Lattice parameter a and shear modulus of crystals of space group P2 that contain oxygen

The table below lists the lattice parameter a and shear modulus of 13 crystals of space group P2 that contain oxygen, all calculated with SevenNet-l3i5 in SevenNet 0.13.0.

| crystal | a (Å) | shear modulus (GPa) |
|---|---|---|
| TiSiO4 | 5.97 | 18 |
| LuYTa2O8 | 5.10 | 47 |
| Co2WTeO8 | 4.72 | 52 |
| LaYNb2O8 | 5.24 | 54 |
| Li6SbAsO8 | 5.06 | 58 |
| NdYTa2O8 | 5.22 | 63 |
| LuScTa2O8 | 4.92 | 64 |
| LuTa2AlO8 | 4.77 | 66 |
| SiGeSnPbO8 | 4.54 | 74 |
| CrCo2WO8 | 4.46 | 74 |
| ZrHfSiGeO8 | 4.84 | 85 |
| HfSiGe2O8 | 4.52 | 88 |
| Si3SnO8 | 4.31 | 136 |

Of the crystals in the table, Si3SnO8 had the highest shear modulus, at 136 GPa, and TiSiO4 the lowest shear modulus, at 18 GPa. The lattice parameter a and the shear modulus mostly ran in opposite directions: crystals with a larger lattice parameter a generally showed a lower shear modulus.

Comparing NdYTa2O8 with Co2WTeO8 went against the tendency: the lattice parameter a of NdYTa2O8 was larger (5.22 Å against 4.72 Å), yet its shear modulus was higher (63 GPa against 52 GPa). The tendency was also broken by LaYNb2O8 and LuYTa2O8. At 5.24 Å, the lattice parameter a of LaYNb2O8 was larger than the 5.10 Å of LuYTa2O8, but the shear modulus of LaYNb2O8, at 54 GPa, was higher than the 47 GPa found for LuYTa2O8. The results did not tell us which of these crystals can actually be made, and some of them have so far existed only on paper.